Computed distance to the site's neighbours and change in volume per atom of point defects in crystals that contain tin

Below are the distance to the site's neighbours and change in volume per atom of 16 point defects in crystals that contain tin. All values come from PBEsol calculations run in the unnamed code.

| crystal | crystal structure | defect | mean distance to neighbours (Å) | change in volume (%) |
|---|---|---|---|---|
| ZnSnO3 | R-3 | 12.5% Ta | 2.01 | 0.832 |
| Ge3Sn | Pmn2_1 | 4.17% P | 2.52 | -0.110 |
| SiSn | wurtzite | P-doped, cell of 36 atoms | 2.62 | 0.165 |
| Sn2TeS3 | Ima2 | 25% Bi | 2.87 | 3.075 |
| InSn | CsCl type | Ge-doped, cell of 32 atoms | 3.04 | -0.946 |
| SnSiO4 | I-4 | Bi-doped, cell of 30 atoms | 2.10 | 6.375 |
| Cu5AgSn2 | Amm2 | 20% Au | 2.82 | 6.229 |
| Si5SnC6 | P3m1 | Sb-doped, cell of 48 atoms | 2.07 | -0.193 |
| Si2GeSn | P3m1 | 11.1% Mg | 2.54 | -1.152 |
| MgAu2Sn2Pb | R3m | Bi-doped, cell of 24 atoms | 3.23 | -0.109 |
| NaSn2 | C2/m | Pb-doped, cell of 24 atoms | 3.00 | 0.768 |
| Si2Sn | C2/m | 25% As | 2.62 | -3.011 |
| AlAgSnTe4 | I-4 | Zn-doped, cell of 35 atoms | 2.65 | -1.261 |
| ThPtSn | half-Heusler | Zr-doped, cell of 24 atoms | 2.78 | -2.048 |
| AuSn | NiAs type | 4.17% Ag | 2.84 | -0.285 |
| CuSn2Sb3 | Cc | Ge-doped, cell of 36 atoms | 2.70 | -1.030 |

The change in volume per atom is largest for Bi-doped SnSiO4 (6.375 %) and smallest for Si2Sn with 25% As (-3.011 %). In this table there is no clear relation between the change in volume per atom and the distance to the site's neighbours. A good pair to compare is Ge3Sn with 4.17% P and Bi-doped MgAu2Sn2Pb. Their changes in volume per atom are close, at -0.110 % and -0.109 %, while their distances to the site's neighbours are well apart, at 2.52 Å and 3.23 Å.